# Computed minimum optical phonon frequency, lattice parameter a and Fermi velocity in crystals with the Heusler structure that contain mercury

The table lists the minimum optical phonon frequency, lattice parameter a and Fermi velocity of 9 crystals with the Heusler structure that contain mercury, calculated with PBEsol in GPAW.

```
crystal  min. optical phonon at Γ (cm⁻¹)  a (Å)  mean Fermi velocity (×10⁵ m/s)
SrTlHg2                             60.6  7.528                             8.8
SrCdHg2                             60.5  7.378                             8.7
LiHg2Bi                             59.5  7.250                             6.5
NaSrHg2                             45.0  7.626                             5.6
Ni2HgGe                            128.1  6.043                             5.3
Ta2HgMo                            117.4  6.543                             2.8
SrCaHg2                             49.0  7.678                             6.8
MgZn2Hg                             96.0  6.544                            13.2
TiCo2Hg                            195.4  5.983                             2.9
```

Among these crystals, the minimum optical phonon frequency is highest for TiCo2Hg and lowest for NaSrHg2, at 195.4 cm⁻¹ and 45.0 cm⁻¹ respectively. Crystals with a larger lattice parameter a tend to have a lower minimum optical phonon frequency. The trend does not hold everywhere. Compared with LiHg2Bi, SrTlHg2 has a larger lattice parameter a (7.528 Å against 7.250 Å), but its minimum optical phonon frequency is higher (60.6 cm⁻¹ against 59.5 cm⁻¹). For Ni2HgGe the lattice parameter a is 6.043 Å and for TiCo2Hg it is 5.983 Å, almost the same. Their minimum optical phonon frequency, at 128.1 cm⁻¹ and 195.4 cm⁻¹, is clearly different.